# Minimum direct gaps of crystals of two elements

For 7 crystals of two elements, the minimum direct gaps were calculated with r2SCAN+SOC using the unnamed plane-wave code. The values are given below. The crystal structures had been relaxed beforehand with PBEsol, a different method from the one used here. Unlike the other columns, the mean atomic mass is taken from the formula rather than from the calculations.

| crystal | minimum direct gap (eV) | mean atomic mass (u) |
|---|---|---|
| HfO2 (P2_1/c) | 4.7 | 70 |
| Mg3Sb2 (P-3m1) | 1.6 | 63 |
| SnO2 (Pbcn) | 2.0 | 50 |
| Si5Ge3 (Amm2) | 0.7 | 45 |
| ZrO2 (P2_1/c) | 4.2 | 41 |
| GeO2 (P3_121) | 3.9 | 35 |
| TiO2 (P2_1/c) | 2.7 | 27 |

The largest minimum direct gap in the table is found for HfO2 (4.7 eV), and the smallest minimum direct gap for Si5Ge3 (0.7 eV). The values of minimum direct gap show no clear dependence on mean atomic mass here.